## Results for sheets that contain iodine: energy above the bulk, ionisation energy and electron affinity

Below are 15 sheets that contain iodine. For each, the energy above the bulk, ionisation energy and electron affinity were calculated with PBE+D3(BJ), using GPAW.

| crystal | form | energy above the bulk (J/m²) | ionisation energy (eV) | electron affinity (eV) |
|---|---|---|---|---|
| YBiI6 | 2 layers | 0.210 | 6.432 | 3.5 |
| CaMg2I6 | single layer | 0.207 | 6.406 | 2.8 |
| BiI3 | 3 layers | 0.216 | 6.352 | 3.9 |
| MgI2 | 3 layers | 0.224 | 6.330 | 2.7 |
| MgCdI4 | 2 layers | 0.224 | 6.244 | 3.9 |
| YSbI6 | 2 layers | 0.212 | 6.170 | 3.5 |
| CdPbI4 | single layer | 0.208 | 6.092 | 3.8 |
| AsI3 | 3 layers | 0.219 | 6.040 | 4.0 |
| SbI3 | 3 layers | 0.223 | 5.980 | 3.9 |
| MnPbI2Cl2 | 2 layers | 0.224 | 5.862 | 4.0 |
| CdGeI4 | 3 layers | 0.221 | 5.821 | 3.9 |
| CrI3 | 2 layers | 0.276 | 5.648 | 4.5 |
| Bi2PICl2 | single layer | 0.311 | 5.116 | 3.9 |
| NiI2 | 3 layers | 0.290 | 5.088 | 5.0 |
| CrI2 | 2 layers | 0.290 | 4.403 | 4.3 |

An inverse trend is visible. Crystals with a higher ionisation energy mostly show a smaller electron affinity. Compare AsI3 and Bi2PICl2. The ionisation energy of AsI3 is higher, at 6.040 eV against 5.116 eV. Yet its electron affinity is larger: 4.0 eV against 3.9 eV. Consider the 3 crystals that contain magnesium. Their mean electron affinity is 3.1 eV. The remaining crystals average 4.0 eV. The electron affinity spans a range from 2.7 eV for MgI2 to 5.0 eV for NiI2.